Calculated mean nearest-neighbour distance, surface energy, electron affinity and band gap for a set of films that contain sulfur

For each of 9 films that contain sulfur, we calculated the mean nearest-neighbour distance, surface energy, electron affinity and band gap with r2SCAN, using VASP.

```
crystal         crystal structure    film  mean nearest-neighbour distance (Å)  surface energy (J/m²)  electron affinity (eV)  band gap (eV)
Pb3Se2S(11-20)              P-3m1   4.3 Å                                 2.77                    0.2                   3.050            1.9
PbS(11-20)                 P6_3mc   6.2 Å                                 2.61                    0.4                   3.768            1.4
NaLuS2(11-20)                R-3m   3.9 Å                                 2.58                    0.8                   2.435            3.6
BaAg2SnS4(010)               I222   7.1 Å                                 2.50                    0.3                   3.878            2.0
Ag2S(010)                    Cmcm  13.9 Å                                 2.42                    0.3                   4.403            1.7
Mg2SeS(100)                  Pmmn   3.8 Å                                 2.40                    0.7                   3.138            2.5
RhSbS(001)                  P2_13   6.0 Å                                 2.38                    1.0                   4.529            0.5
MgZnSeS(11-20)                R3m   8.1 Å                                 2.36                    0.4                   3.269            3.1
BaMoS4(001)                I4_1/a  16.2 Å                                 2.35                    0.2                   4.619            1.4
```

Of all the crystals in the table, NaLuS2(11-20) has the largest band gap (3.6 eV) and RhSbS(001) has the smallest band gap (0.5 eV). On the whole, the larger the electron affinity, the smaller the band gap. Compare MgZnSeS(11-20) and Pb3Se2S(11-20). The electron affinity of MgZnSeS(11-20) (3.269 eV) is larger than that of Pb3Se2S(11-20) (3.050 eV), but the band gap of MgZnSeS(11-20) (3.1 eV) is larger than that of Pb3Se2S(11-20) (1.9 eV).